The values below were calculated, not measured. They cover substitution energy, change in volume per atom and distance to the site's neighbours for 9 lead-doped crystals and were obtained with PET-OMat-S in UPET.

```
crystal,crystal structure,defect,substitution energy (eV),change in volume (%),mean distance to neighbours (Å)
NaBiTe2,R-3m,"Pb-doped, cell of 28 atoms",0.0,-0.1,3.262
Na3Sn,I4/mmm,"Pb-doped, cell of 32 atoms",0.0,0.6,3.455
MnAl12,Im-3,"Pb-doped, cell of 26 atoms",1.7,3.4,2.944
Al2In6AsN7,Cm,"Pb-doped, cell of 32 atoms",1.9,1.6,2.328
Al2GaInN4,P-42m,"Pb-doped, cell of 32 atoms",2.3,0.9,2.179
LiHS,Ama2,"Pb-doped, cell of 48 atoms",2.7,3.5,2.882
TiH2,fluorite,"Pb-doped, cell of 24 atoms",4.2,8.0,2.444
Ta2NbN3,P3,"Pb-doped, cell of 36 atoms",5.0,1.6,2.331
Zr2HfN3,P-3m1,"Pb-doped, cell of 24 atoms",6.5,3.7,2.506
```

At the top of the range in change in volume per atom stood Pb-doped TiH2 with 8.0 %, and at the bottom Pb-doped NaBiTe2 with -0.1 %. Where the substitution energy was higher, the change in volume per atom was mostly larger too. The comparison of Pb-doped Al2GaInN4 with Pb-doped MnAl12 ran the other way. With 2.3 eV against 1.7 eV, Pb-doped Al2GaInN4 had the higher substitution energy, yet its change in volume per atom of 0.9 % was smaller than the 3.4 % of Pb-doped MnAl12. Likewise, Pb-doped Ta2NbN3 had a higher substitution energy than Pb-doped LiHS (5.0 eV against 2.7 eV), while the change in volume per atom of Pb-doped Ta2NbN3 (1.6 %) was smaller than that of Pb-doped LiHS (3.5 %). The defects are neutral, and their energies are for atoms exchanged with the pure elements.